Minimum optical phonon frequency, volume per atom and lattice parameter c across crystals with the rutile structure

The table below lists minimum optical phonon frequency, volume per atom and lattice parameter c for 18 crystals with the rutile structure. All values were calculated with PBEsol in VASP.

| crystal | min. optical phonon at Γ (cm⁻¹) | volume per atom (Å³) | c (Å) |
|---|---|---|---|
| NiF2 | 65.81 | 10.86 | 3.040 |
| Na2O | 73.42 | 16.54 | 3.636 |
| SnF2 | −142.04 | 18.90 | 3.801 |
| Mo2N | −97.53 | 12.16 | 2.916 |
| ThO2 | 59.72 | 16.98 | 3.728 |
| RhO2 | 147.80 | 10.23 | 3.079 |
| PbS2 | −84.09 | 26.14 | 3.975 |
| IrO2 | 172.15 | 10.61 | 3.165 |
| IrS2 | −114.37 | 17.30 | 3.692 |
| Hf2N | 15.84 | 15.01 | 3.221 |
| TeO2 | −259.81 | 14.39 | 3.389 |
| IrSe2 | −98.38 | 20.46 | 3.906 |
| MnF2 | 52.48 | 12.86 | 3.275 |
| FePb2 | 21.55 | 23.62 | 3.388 |
| CeO2 | 58.94 | 15.47 | 3.605 |
| Li2O | 148.77 | 9.39 | 3.065 |
| WO2 | 136.59 | 11.00 | 2.676 |
| MgC2 | −103.43 | 12.57 | 4.903 |

Crystals with a larger volume per atom mostly have a larger lattice parameter c as well. It is a tendency, not a strict rule. FePb2 is one case that doesn't fit. Its volume per atom of 23.62 Å³ is larger than the 12.57 Å³ of MgC2. Its lattice parameter c of 3.388 Å is smaller than the 4.903 Å of MgC2. Only one element changes along IrO2 10.61 Å³, IrS2 17.30 Å³, IrSe2 20.46 Å³, going down a group. The volume per atom rises at each step.

In the phonon table, a negative frequency stands for an imaginary one. An imaginary frequency means that the structure is not stable in this form.